Crystals that contain lithium: transverse speed of sound, longitudinal speed of sound and Young's modulus

In this section we turn to 16 crystals that contain lithium, whose transverse speed of sound, longitudinal speed of sound and Young's modulus were calculated with r2SCAN+D3(BJ) using GPAW 26.7.0 and are set out in the table below.

| crystal | structure | transverse speed of sound (km/s) | longitudinal speed of sound (km/s) | Young's modulus (GPa) |
|---|---|---|---|---|
| Li3P | Fm-3m | 5.1 | 7.99 | 102 |
| Li2S | antifluorite | 4.6 | 7.39 | 85 |
| LiZnP | half-Heusler | 4.0 | 6.36 | 141 |
| LiMg | CsCl type | 3.8 | 6.36 | 47 |
| Li3As | Fm-3m | 3.7 | 5.76 | 90 |
| LiZnAs | half-Heusler | 3.2 | 5.15 | 117 |
| Li2Se | antifluorite | 3.2 | 5.09 | 70 |
| LiMg2Ag | Heusler | 2.9 | 4.94 | 77 |
| Li6IBrCl4 | Cmmm | 2.7 | 4.60 | 52 |
| LiMg2Hg | Heusler | 2.5 | 4.14 | 85 |
| Li2Te | antifluorite | 2.4 | 4.00 | 49 |
| LiInS2 | I-42d | 2.3 | 4.38 | 46 |
| LiPSe2 | Cc | 2.1 | 3.60 | 44 |
| LiPSe2 | C2/m | 2.1 | 3.46 | 41 |
| LiInTe2 | I-42d | 1.6 | 3.02 | 31 |
| LiHg | CsCl type | 1.4 | 2.60 | 51 |

Among these crystals the Young's modulus is highest for LiZnP, at 141 GPa, and lowest for LiInTe2, at 31 GPa. A tendency can be seen between the two properties, in that a higher Young's modulus usually comes with a higher transverse speed of sound. The tendency does not hold everywhere. Compared with LiMg, LiMg2Hg has the higher Young's modulus (85 GPa against 47 GPa) but a transverse speed of sound that is lower, 2.5 km/s against 3.8 km/s. LiZnAs and Li2S form another such case. The Young's modulus of LiZnAs (117 GPa) is higher than that of Li2S (85 GPa), and still the transverse speed of sound of LiZnAs is lower, at 3.2 km/s compared with 4.6 km/s. In the series Li2S 85 GPa, Li2Se 70 GPa, Li2Te 49 GPa, where only one element changes as one moves down a group of the periodic table, the Young's modulus falls at each step.